Here we collect the formation energy and density of states near the Fermi level of 10 crystals of space group R3m. The values come from calculations with PBEsol, run in Quantum ESPRESSO. Unlike the other columns, the mean atomic mass is not computed. It is fixed by the formula.

| crystal | formation energy (eV/atom) | DOS within 0.2 eV of the Fermi level (states/eV per atom) | mean atomic mass (u) |
|---|---|---|---|
| Si3GeSn | 0.1039 | 0.08 | 55 |
| Nb2W2Mo3 | 0.3493 | 0.81 | 120 |
| Ga2B2Sb3P | 0.1474 | 0.10 | 70 |
| Zn2Ga2C3 | 0.8132 | 0.47 | 44 |
| HfTi4C2N3 | -1.5555 | 0.28 | 44 |
| InBSb2 | 0.4428 | 0.22 | 92 |
| Hf3GeSnC3 | 0.1095 | 0.25 | 95 |
| TiNbWC2 | -0.5599 | 0.37 | 70 |
| SrAg3AuSb2 | -0.3040 | 0.18 | 122 |
| Ge4Sn2Pb3C | 0.4908 | 0.18 | 116 |

There is no clear trend between the density of states near the Fermi level and the formation energy among these crystals. Nb2W2Mo3 has the highest density of states near the Fermi level in the table, 0.81 states/eV per atom. Si3GeSn has the lowest, 0.08 states/eV per atom.